Using VASP at the r2SCAN level, we calculated the effective hole mass, effective electron mass and mean nearest-neighbour distance of 11 crystals that contain indium. The results are tabulated below. Note on the mean atomic mass: it follows from the composition and is not an output of the calculations.

| crystal | structure | mean atomic mass (u) | hole mass (mₑ) | electron mass (mₑ) | mean nearest-neighbour distance (Å) |
|---|---|---|---|---|---|
| AlIn4Sb5 | R3m | 109.51 | 0.1 | 0.02 | 2.7849 |
| GaInAs2 | Pmn2_1 | 83.60 | 0.1 | 0.02 | 2.4956 |
| In5As2P3 | Cm | 81.69 | 0.1 | 0.05 | 2.5747 |
| In5AsP4 | Cm | 77.29 | 0.2 | 0.06 | 2.5648 |
| Al3InAg4Te8 | C2 | 103.00 | 0.3 | 0.13 | 2.6838 |
| AlIn2BN4 | Pm | 40.43 | 0.4 | 0.22 | 1.7997 |
| AlInBN3 | P3m1 | 32.44 | 0.6 | 0.28 | 1.7558 |
| Y3Sc2InN6 | P-3m1 | 46.29 | 0.6 | 0.37 | 2.3478 |
| Ga3In2B3N8 | Pm | 36.46 | 0.6 | 0.30 | 1.7238 |
| Sc3Ga3In2N8 | Pm | 42.86 | 0.8 | 0.23 | 2.0164 |
| ScGa2InO6 | P-3m1 | 39.52 | 2.3 | 0.32 | 1.9820 |

Sorting the table by effective electron mass shows the effective hole mass generally increasing as well, with some exceptions. For Y3Sc2InN6 and Sc3Ga3In2N8 the pattern is reversed: Y3Sc2InN6 has the larger effective electron mass (0.37 mₑ vs 0.23 mₑ) but the smaller effective hole mass (0.6 mₑ vs 0.8 mₑ). The 3 crystals that contain arsenic have a mean effective electron mass of 0.04 mₑ, compared with 0.23 mₑ for the rest.